**Lattice parameter a and formation energy across crystals of space group Fm-3m that contain fluorine**

We run PBE+U calculations in VASP on 9 crystals of space group Fm-3m that contain fluorine and collect their lattice parameter a and formation energy in the table below.

| crystal | a (Å) | formation energy (eV/atom) |
|---|---|---|
| RbGd3F10 | 11.94 | -4.244 |
| KGd3F10 | 11.90 | -4.243 |
| NaGd3F10 | 11.84 | -4.186 |
| Cs3FeF6 | 9.62 | -2.928 |
| Rb2CrTlF6 | 9.21 | -2.888 |
| CrTl3F6 | 9.18 | -2.460 |
| K2InFeF6 | 9.04 | -2.678 |
| K3CrF6 | 8.91 | -3.100 |
| Rb2MnCuF6 | 8.44 | -2.689 |

The lattice parameter a runs from 8.44 Å for Rb2MnCuF6 up to 11.94 Å for RbGd3F10. The table shows a clear tendency. Crystals whose formation energy is higher mostly have a lattice parameter a that is smaller.

Not every pair follows it. Rb2CrTlF6 has a formation energy of -2.888 eV/atom and K3CrF6 one of -3.100 eV/atom, but the lattice parameter a of Rb2CrTlF6 is 9.21 Å, which is larger than the 8.91 Å of K3CrF6. In the series NaGd3F10 11.84 Å, KGd3F10 11.90 Å, RbGd3F10 11.94 Å, one element moves down its group, and the lattice parameter a climbs at every step. If we split the table, the 3 crystals that contain gadolinium average 11.89 Å in lattice parameter a, while the rest average 9.07 Å.